This screening covered 7 crystals of three elements. Their formation energy, minimum optical phonon frequency and density were computed with PBE in SIESTA 5.4.2 and are collected in the table. Unlike the other columns, the mean atomic mass comes from the formula alone, not from the calculations.

```
crystal             formation energy (eV/atom)  mean atomic mass (u)  min. optical phonon at Γ (cm⁻¹)  density (g/cm³)
MgSiN2 (I-42d)                         -1.2609                  20.1                            288.3            3.054
MgCuO2 (P-6m2)                         -1.5948                  30.0                            213.9            4.370
Mg2FeH6 (Fm-3m)                        -0.3492                  12.3                            204.5            2.793
Li2MoO4 (spinel)                       -2.2192                  24.8                            120.8            3.708
Li2LaCd (Heusler)                      -0.1112                  66.3                             83.5            4.728
Al2SbAs (R3m)                          -0.3113                  62.7                             60.5            3.826
RbNiCl3 (P6_3/mmc)                     -1.4510                  50.1                             48.4            3.365
```

In this set, a higher minimum optical phonon frequency generally comes with a lower mean atomic mass, although the relation is not strict. The rule does not hold for every pair. Although Li2LaCd has the higher minimum optical phonon frequency (83.5 cm⁻¹, compared with 48.4 cm⁻¹ for RbNiCl3), its mean atomic mass of 66.3 u is higher than the 50.1 u of RbNiCl3.